**Distance to the site's neighbours and substitution energy of point defects in crystals that contain nickel, a worked exercise**

The table below lists the distance to the site's neighbours and substitution energy of 6 point defects in crystals that contain nickel, all calculated with SevenNet-l3i5 in SevenNet 0.13.0.

| crystal | crystal structure | defect | mean distance to neighbours (Å) | substitution energy (eV) |
|---|---|---|---|---|
| FeNi | P4/mmm | Al-doped, cell of 32 atoms | 2.54 | -0.9 |
| Ni | fcc | Mn-doped, cell of 27 atoms | 2.48 | -0.5 |
| NiCu | P4/mmm | Co-doped, cell of 32 atoms | 2.51 | 0.1 |
| Ni2Pd | I4/mmm | Au-doped, cell of 27 atoms | 2.71 | 0.2 |
| ZrNi5 | F-43m | Y-doped, cell of 24 atoms | 2.86 | 0.4 |
| Co2NiRuSi8 | P4/mmm | Ga-doped, cell of 24 atoms | 2.58 | 2.2 |

Crystals with a higher substitution energy tend, on the whole, to have a larger distance to the site's neighbours as well. Compare Mn-doped Ni with Al-doped FeNi: Mn-doped Ni has the higher substitution energy, -0.5 eV as against -0.9 eV, and yet its distance to the site's neighbours (2.48 Å) is smaller than that of Al-doped FeNi (2.54 Å). The distance to the site's neighbours is largest for Y-doped ZrNi5 (2.86 Å) and smallest for Mn-doped Ni (2.48 Å). All defects are taken as neutral, with energies referred to atoms exchanged with the pure elements.